Below are effective electron mass, mean nearest-neighbour distance, refractive index and birefringence for 6 crystals that contain bromine. All values come from PBEsol calculations run in the unnamed plane-wave code.

```
crystal             electron mass (mₑ)  mean nearest-neighbour distance (Å)  long-wavelength refractive index  birefringence, extraordinary less ordinary index
KBrO3 (R3m)                      0.667                                1.908                              1.73                                            -0.140
K2Na3Br5 (I4/mmm)                0.342                                2.973                              1.67                                            -0.006
Cs3Bi2Br9 (P-3m1)                0.365                                3.033                              2.05                                            -0.002
TlBr (rock salt)                 0.292                                3.280                              2.32                                             0.000
CsCaBr3 (P6_3/mmc)               0.578                                3.053                              1.75                                             0.016
CsCdBr3 (P6_3/mmc)               0.307                                2.974                              1.89                                             0.048
```

No crystal in the table exceeds the mean nearest-neighbour distance of TlBr, 3.280 Å, and none falls below that of KBrO3, 1.908 Å. Crystals with higher refractive indices mostly have larger mean nearest-neighbour distances as well. KBrO3 and K2Na3Br5 go against this. KBrO3 has the higher refractive index (1.73 against 1.67), yet its mean nearest-neighbour distance, 1.908 Å, is smaller than that of K2Na3Br5, 2.973 Å. For KBrO3 the refractive index is 1.73, for CsCaBr3 it is 1.75, almost the same. The mean nearest-neighbour distance, by contrast, is 1.908 Å for KBrO3 and 3.053 Å for CsCaBr3.